# Results for crystals of space group C2: band gap, volume per atom and formation energy

This table contains band gap, volume per atom and formation energy of 9 crystals of space group C2. The values come from PBE calculations run in VASP. Band gaps calculated with PBE are usually smaller than measured ones.

```
crystal,band gap (eV),volume per atom (Å³),formation energy (eV/atom)
Al8CoCu3,0.00,14.6,-0.22
GaInAs2,0.00,26.6,-0.28
Si4Ge6SnPb,0.00,24.9,0.13
PdPtF8,0.66,13.6,-1.22
ZrSnSe2S2,1.02,33.5,-0.70
Mg2Cd2P2BrCl,1.71,28.9,-0.73
Li4NbSbO6,2.40,10.9,-2.06
Li4TaSbO6,3.08,11.0,-2.10
Sc6TaNbO14,3.10,12.0,-3.25
```

Band gap and formation energy tend to move in opposite directions here. Crystals with a larger band gap mostly show a lower formation energy. The tendency does not hold for ZrSnSe2S2 compared with PdPtF8. With band gap values of 1.02 eV and 0.66 eV, their formation energies are -0.70 eV/atom and -1.22 eV/atom, so the formation energy of ZrSnSe2S2 is higher. Averaged over the 3 entries that contain oxygen, the band gap is 2.86 eV, compared with 0.56 eV for the rest.